# Computed minimum direct gap and ionisation energy in films with (010) faces that contain sulfur

For 13 films with (010) faces that contain sulfur I calculated the minimum direct gap and ionisation energy with r2SCAN, using GPAW 26.7.0, and the following table sets out the results.

| crystal | crystal structure | film | minimum direct gap (eV) | ionisation energy (eV) |
|---|---|---|---|---|
| Cd5Se2S3(010) | Cm | 6.3 Å | 2.0 | 5.996 |
| Ag2S(010) | Cmcm | 10.4 Å | 1.7 | 6.077 |
| MgPbS2(010) | Pmmn | 17.1 Å | 2.1 | 4.721 |
| Cu2GeS3(010) | Cc | 11.2 Å | 0.7 | 5.178 |
| Zn3SeS2(010) | Imm2 | 5.8 Å | 2.6 | 5.938 |
| CdBiS2Br(010) | C2/m | 8.0 Å | 2.3 | 6.393 |
| BaAg2SnS4(010) | I222 | 3.6 Å | 2.4 | 6.031 |
| Pb5Se2S3(010) | Immm | 6.1 Å | 1.8 | 4.581 |
| TaTlS3(010) | Pnma | 3.5 Å | 1.6 | 6.602 |
| Zn2BeSeS2(010) | Imm2 | 22.2 Å | 3.2 | 6.077 |
| CuAgS(010) | Pnma | 5.9 Å | 2.0 | 5.400 |
| Cd4TeSeS2(010) | Cm | 6.4 Å | 2.1 | 5.958 |
| MgCd2S3(010) | Imm2 | 18.4 Å | 2.4 | 6.534 |

Here ionisation energy and minimum direct gap do not follow each other in any obvious way. Of the crystals in the table, 4 contain cadmium. Their mean ionisation energy is 6.220 eV, against 5.623 eV for the remaining ones. At one end of the range in ionisation energy stands TaTlS3(010) with 6.602 eV, at the other Pb5Se2S3(010) with 4.581 eV.